## Maximum atomic spin moment and density of states near the Fermi level for a set of films that contain cobalt

Each of the 7 films that contain cobalt in the table was calculated with r2SCAN using VASP 6.6.1, and the columns give their maximum atomic spin moment and density of states near the Fermi level. Before these calculations, the structures were relaxed with a different method, PBEsol.

```
crystal        crystal structure    film  max. spin moment of an atom (μB)  DOS within 0.2 eV of the Fermi level (states/eV per atom)
SrCo2As2(101)             I4/mmm   3.7 Å                             1.287                                                        0.7
CoCu2(001)                I4/mmm  16.5 Å                             1.857                                                        0.6
CoNiRu(010)                 Pmm2  12.5 Å                             2.008                                                        1.1
V2CoSe4(010)                C2/m   5.0 Å                             1.645                                                        0.3
CaCo2P2(100)              I4/mmm   3.8 Å                             0.725                                                        0.6
Co3Ru(0001)             P6_3/mmc   6.0 Å                             1.869                                                        1.0
CoPd(100)                   Pmmn   9.2 Å                             2.233                                                        0.8
```

As a rule, though not always, a crystal with a larger maximum atomic spin moment also has a higher density of states near the Fermi level. CoCu2(001) and SrCo2As2(101) show that the rule can fail. The maximum atomic spin moment is larger for CoCu2(001) (1.857 μB) than for SrCo2As2(101) (1.287 μB), whereas the density of states near the Fermi level is lower for CoCu2(001) (0.6 states/eV per atom) than for SrCo2As2(101) (0.7 states/eV per atom). The density of states near the Fermi level ranges from 0.3 states/eV per atom for V2CoSe4(010) to 1.1 states/eV per atom for CoNiRu(010).